### Density, static permittivity and electronic permittivity of crystals of space group Pbcn that contain oxygen

The table below lists the density, static permittivity and electronic permittivity of 7 crystals of space group Pbcn that contain oxygen, which I calculated with r2SCAN in the unnamed plane-wave code.

| crystal | density (g/cm³) | static relative permittivity | electronic relative permittivity |
|---|---|---|---|
| SnO2 | 7.03 | 11.7 | 4.211 |
| GeO2 | 6.35 | 13.0 | 4.106 |
| In2O3 | 7.47 | 13.5 | 4.679 |
| HfO2 | 9.51 | 21.6 | 4.384 |
| ZrO2 | 5.48 | 27.0 | 4.700 |
| TiO2 | 4.33 | 64.6 | 6.690 |
| NbAlO4 | 5.07 | 78.0 | 5.021 |

In terms of density, HfO2 was at the top with 9.51 g/cm³ and TiO2 at the bottom with 4.33 g/cm³. There was a general tendency for a higher electronic permittivity to go with a lower density.

One exception was In2O3: its electronic permittivity was higher than that of GeO2 (4.679 against 4.106), yet its density was higher (7.47 g/cm³ against 6.35 g/cm³). Down one group, the density increased at each step, as the series TiO2 4.33 g/cm³, ZrO2 5.48 g/cm³, HfO2 9.51 g/cm³ showed.